We ran PBEsol in Quantum ESPRESSO on 14 crystals that contain thallium. What came out is the formation energy and density you see in the table. The mean atomic mass is here for reference. It's fixed by the formula, not computed.

```
crystal	structure	formation energy (eV/atom)	mean atomic mass (u)	density (g/cm³)
TlH3	ReO3 type	0.5115	51.9	5.8
TlAuPd2	P4_2/mmc	-0.1492	153.5	15.1
TiAlTlAs2	P-4m2	-0.2031	85.8	5.8
Tl3AsSe2S	Cm	-0.2681	125.4	7.7
HfTlIrRu	F-43m	-0.2877	169.0	16.8
InTlCu2Se4	P222_1	-0.3025	95.3	6.4
Mn2TlS2	I4/mmm	-0.4714	75.7	7.3
InTlSe2	R3m	-0.4843	119.3	7.6
K2InTlSe2O2	Pmm2	-0.8891	73.4	4.7
InTl2Cl3	Cmmm	-0.9034	105.0	6.6
Ti3TlN	Pm-3m	-0.9124	72.4	8.4
ScTlSe2	R-3m	-1.2473	101.8	6.8
ScTlS2	R-3m	-1.4150	78.4	5.9
Tl2HgBiF6	Fm-3m	-1.7301	93.2	7.5
```

What about the formation energy and the mean atomic mass? In this table I don't see a clear link between them. The formation energy runs from -1.7301 eV/atom for Tl2HgBiF6 up to 0.5115 eV/atom for TlH3.